Volume per atom, formation energy and density of crystals that contain cadmium

The volume per atom, formation energy and density given here for 14 crystals that contain cadmium were obtained by calculation, using PET-OMat-S as implemented in UPET. Unlike the other columns, the mean atomic mass was not calculated but taken from the formula of each crystal.

```
crystal          structure  volume per atom (Å³)  formation energy (eV/atom)  mean atomic mass (u)  density (g/cm³)
Zn2CdS3             Cmc2_1                  22.0                      -0.757                  56.6             4.27
Cd2Co3Ni3C2           P4mm                  11.4                       0.047                  60.2             8.80
Mg2Cd3TeS4           I-4m2                  26.7                      -0.892                  64.2             4.00
Zn4CdSe4S             Imm2                  24.1                      -0.698                  72.2             4.98
CdAg2SiSe2S2            C2                  24.5                      -0.408                  72.3             4.90
ZnCd3Se3S              R3m                  27.3                      -0.644                  83.9             5.11
ZnCd5Se5S               Pm                  28.1                      -0.626                  87.9             5.19
Zn2Cd2Te2SeS            Pm                  28.7                      -0.531                  90.2             5.22
Mg2Zn2CdTe5             Pm                  32.9                      -0.620                  93.0             4.70
Mg2Zn2Cd4Te5Se3         Pm                  31.5                      -0.627                  94.0             4.95
CaLa4CdSe8             I-4                  26.7                      -1.780                  95.7             5.96
MnZnCdTe3             Imm2                  32.5                      -0.346                 102.6             5.25
CdTe                P3_221                  32.3                      -0.363                 120.0             6.17
CdSn2Pb3Te6           Cmmm                  33.6                      -0.345                 144.8             7.16
```

In most cases, a crystal whose volume per atom is larger also has a mean atomic mass that is higher, although there are exceptions. Not every pair follows the trend. Zn2Cd2Te2SeS, whose volume per atom is larger than that of CaLa4CdSe8 (28.7 Å³ versus 26.7 Å³), has a mean atomic mass of 90.2 u, which is lower than the 95.7 u found for CaLa4CdSe8. The volume per atom ranges from 11.4 Å³ for Cd2Co3Ni3C2 to 33.6 Å³ for CdSn2Pb3Te6. If the table is split into the 7 crystals that contain tellurium and the rest, the mean volume per atom is 31.2 Å³ for the first group and 23.4 Å³ for the second.